For each of 9 crystals of two elements, the table shows the mean nearest-neighbour distance, formation energy and density of states near the Fermi level. These figures were computed with MS2, using VASP 6.6.1.

```
crystal,mean nearest-neighbour distance (Å),formation energy (eV/atom),DOS within 0.2 eV of the Fermi level (states/eV per atom)
CrN (WC type),2.006,-0.4089,0.72
TaN (WC type),2.221,-1.2134,0.03
AlRu (P2_13),2.448,-0.4632,0.73
Al2Ir (antifluorite),2.531,-0.6392,0.42
AgRu (CsCl type),2.688,0.9302,1.44
TaMo (P4/nmm),2.752,-0.1321,0.61
TaNb (Cmmm),2.850,0.0035,1.41
ZnSn3 (P6_3/mmc),3.129,0.0945,0.45
CaLi2 (I4/mmm),3.153,0.0057,0.74
```

The mean nearest-neighbour distance ranges from 2.006 Å for CrN to 3.153 Å for CaLi2. There is a broad trend in the table. A higher formation energy tends to go with a larger mean nearest-neighbour distance, though not in every case. Compare CrN with Al2Ir. With -0.4089 eV/atom against -0.6392 eV/atom, CrN has the higher formation energy. Its mean nearest-neighbour distance, however, is smaller, at 2.006 Å against 2.531 Å.